Below are the maximum atomic spin moment and maximum gap near the Fermi level of 11 point defects in crystals that contain aluminium. All values come from HSE06+D3(BJ) calculations run in VASP 6.6.1. The crystal structures used here had been relaxed beforehand with PBE.

```
crystal     crystal structure                                                               defect  max. spin moment of an atom (μB)  max. gap near the Fermi level (eV)
AlInCu2O4                Pnnm                                         In vacancy, cell of 31 atoms                              0.41                                 0.8
AlGa2SbAs2                 Cm                    As-on-Al antisite (site 1 of 2), cell of 36 atoms                              0.00                                 0.6
AlGaS3                   C2/m                                         Ga vacancy, cell of 29 atoms                              0.40                                 1.2
AlInAsP                  P3m1                                         In vacancy, cell of 35 atoms                              0.13                                 0.8
Al2AsP                    R3m                  Al vacancy (next to 1 As and 3 P), cell of 27 atoms                              0.29                                 1.3
AlInS3                    R-3                                                             12.5% Cd                              0.09                                 2.0
AlCl3                       –                                                      12.5% Ge, sheet                              0.29                                 3.7
AlN               zinc blende                                                             12.5% Zn                              0.18                                 3.6
AlGa5As6                   R3                    Al-on-As antisite (site 3 of 4), cell of 48 atoms                              0.10                                 0.6
InAlN2                 Pmc2_1  Cd-doped, +0.8% biaxial strain in the (001) plane, cell of 32 atoms                              0.28                                 1.4
MgAlGaO4                  R3m                                                                25% N                              0.72                                 1.1
```

We see no clear link between the maximum gap near the Fermi level and the maximum atomic spin moment for these crystals. On average, the maximum atomic spin moment is 0.13 μB for the 4 crystals that contain arsenic and 0.34 μB for all others.